# Minimum direct gap, elastic constant C13, elastic constant C44 and Poisson's ratio of crystals that contain gallium

The rows hold 13 crystals that contain gallium. Their minimum direct gap, elastic constant C13, elastic constant C44 and Poisson's ratio are calculated values, obtained with r2SCAN in the unnamed plane-wave code.

| crystal | minimum direct gap (eV) | C13 (GPa) | C44 (GPa) | Poisson's ratio |
|---|---|---|---|---|
| MgGaInTe4 (I-4) | 1.808 | 21 | 21.28 | 0.2607 |
| Ga2S3 (R-3c) | 1.253 | 53 | 21.39 | 0.3482 |
| LiGa3As2Se2 (P-4m2) | 1.225 | 35 | 29.37 | 0.2643 |
| GaInN2 (P3m1) | 0.669 | 96 | 62.80 | 0.2981 |
| Ga2AsP (P-4m2) | 1.568 | 55 | 66.05 | 0.2300 |
| GaInO3 (R-3) | 2.600 | 127 | 73.93 | 0.3233 |
| ScGa3O6 (R3) | 4.277 | 131 | 83.90 | 0.3134 |
| ScGa5N6 (R3) | 2.636 | 113 | 86.50 | 0.2902 |
| Al3Ga2InN6 (P31m) | 2.625 | 101 | 94.55 | 0.2645 |
| Sr2GaSbO6 (P4/mmm) | 2.034 | 94 | 102.99 | 0.2338 |
| Ga2InN3 (P-3m1) | 1.880 | 94 | 119.80 | 0.2580 |
| Ga3AlN4 (R-3m) | 2.282 | 82 | 148.39 | 0.2193 |
| GaAlN2 (P4/mmm) | 2.918 | 186 | 277.06 | 0.2033 |

Crystals with a larger minimum direct gap tend to have a higher elastic constant C13. Compare MgGaInTe4 with GaInN2. The minimum direct gap is 1.808 eV for MgGaInTe4 and 0.669 eV for GaInN2. The elastic constant C13 is 21 GPa and 96 GPa. So MgGaInTe4 has the larger minimum direct gap and yet the lower elastic constant C13.